Surface energy and density of states near the Fermi level of films that contain nickel

The table lists the surface energy and density of states near the Fermi level of 12 films that contain nickel. All values were calculated with PBEsol in Quantum ESPRESSO.

```
crystal            crystal structure    film  surface energy (J/m²)  DOS within 0.2 eV of the Fermi level (states/eV per atom)
ZnNiTe2(10-10)                 P-3m1   7.3 Å                    0.4                                                      0.476
LiNiSO(11-20)                    R3m   6.1 Å                    0.9                                                      0.539
CdNiSn2(10-10)                 P-3m1   7.3 Å                    0.9                                                      0.559
In2NiCu2Au(11-20)               P3m1   4.4 Å                    1.0                                                      0.453
NiCu2Sn(100)                    Pmmn   6.4 Å                    1.3                                                      0.542
NiPdSi2(010)                    Pmmn   4.9 Å                    1.6                                                      0.462
Al2Ni(11-20)               CdI2 type   4.2 Å                    1.6                                                      0.579
AlNiCuRh(110)                   Pmm2   6.4 Å                    1.7                                                      0.879
AlNi(11-20)                     R-3m   6.8 Å                    2.0                                                      0.673
NiGe(100)                       Pnma   7.9 Å                    2.0                                                      0.564
CoNiSiGe(010)                 Pmn2_1  10.5 Å                    2.4                                                      0.757
Co2Ni(0001)                CdI2 type  12.0 Å                    2.7                                                      1.163
```

The range of the density of states near the Fermi level runs from 0.453 states/eV per atom for In2NiCu2Au(11-20) to 1.163 states/eV per atom for Co2Ni(0001). A higher surface energy usually means a higher density of states near the Fermi level in this table. The link is a tendency, not an exact one. Compare NiPdSi2(010) with CdNiSn2(10-10). The surface energy of NiPdSi2(010) is higher, 1.6 J/m² against 0.9 J/m². But the density of states near the Fermi level of NiPdSi2(010) is lower, 0.462 states/eV per atom against 0.559 states/eV per atom.